Calculated formation energy and band gap of crystals of space group Cm

Here we compare 14 crystals of space group Cm in terms of their formation energy and band gap. The values were computed with PBEsol, using Quantum ESPRESSO. Unlike the other columns, the mean atomic mass is not calculated but read off from the formula.

| crystal | formation energy (eV/atom) | mean atomic mass (u) | band gap (eV) |
|---|---|---|---|
| YAl3Ga2N6 | −1.208 | 33 | 2.595 |
| AlSbN2 | −0.454 | 44 | 1.083 |
| Al5GaAs4P2 | −0.454 | 47 | 1.321 |
| AlGaSeS2 | −0.766 | 48 | 1.050 |
| Zr4HfV2N7 | −1.689 | 53 | 0.000 |
| Ti3Ta2CN4 | −1.232 | 57 | 0.000 |
| HfSiC2 | −0.069 | 58 | 0.798 |
| Al5GaSb4P2 | −0.201 | 63 | 0.435 |
| AlIn4AsP4 | −0.260 | 69 | 0.723 |
| Zn10TeSe8S | −0.639 | 72 | 0.897 |
| NiCu2Pt | −0.047 | 95 | 0.000 |
| Ge2SnTe2Se | −0.199 | 100 | 0.162 |
| In2SbAs | −0.125 | 107 | 0.000 |
| Cd2Sn2Pb2TeSe5 | −0.438 | 117 | 0.000 |

For the 4 crystals that contain gallium, the band gap averages 1.350 eV. The other crystals in the table average 0.366 eV. On the whole, the mean atomic mass is lower in crystals whose band gap is larger, although not in every case.

The tendency breaks down for Zn10TeSe8S and Zr4HfV2N7: Zn10TeSe8S has the larger band gap of the two (0.897 eV against 0.000 eV), yet its mean atomic mass (72 u) is higher than that of Zr4HfV2N7 (53 u). A further exception involves AlIn4AsP4 and Ti3Ta2CN4: AlIn4AsP4 has the larger band gap (0.723 eV against 0.000 eV), yet its mean atomic mass is higher than that of Ti3Ta2CN4 (69 u against 57 u).